## Table of transverse speed of sound and elastic constant C13 for crystals that contain zinc

Calculations with PET-OMat-S in UPET gave the transverse speed of sound and elastic constant C13 listed here for 9 crystals that contain zinc.

```
crystal      structure  transverse speed of sound (km/s)  C13 (GPa)
Cs3K3ZnSe4      P6_3mc                             1.374      10.68
MgZn2Hg2Te5      I-4m2                             1.623      30.07
ZnHgSe2           P3m1                             1.698      31.27
Mg2ZnTe2S         P3m1                             1.872      26.46
ZnHgSeS         P4/mmm                             1.899      41.52
Zn5Te4Se           R3m                             1.975      24.19
ZnCuS2            P3m1                             2.313      48.32
HfZn2Ga         P4/mmm                             2.408      68.84
ZnSiAsP            R3m                             2.558      34.92
```

The transverse speed of sound and the elastic constant C13 tend to rise together: a higher transverse speed of sound usually goes with a higher elastic constant C13. The tendency does not hold for Zn5Te4Se and ZnHgSe2. Although the transverse speed of sound of Zn5Te4Se, 1.975 km/s, is higher than that of ZnHgSe2, 1.698 km/s, its elastic constant C13 of 24.19 GPa is lower than the 31.27 GPa of ZnHgSe2. ZnSiAsP compared with ZnCuS2 gives a second exception. Its transverse speed of sound is higher (2.558 km/s against 2.313 km/s), and its elastic constant C13 is nevertheless lower (34.92 GPa against 48.32 GPa). The mean elastic constant C13 is 26.91 GPa for the 4 crystals that contain selenium and 41.72 GPa for the others. At 68.84 GPa, the elastic constant C13 of HfZn2Ga is the highest in the table. The lowest is that of Cs3K3ZnSe4, at 10.68 GPa.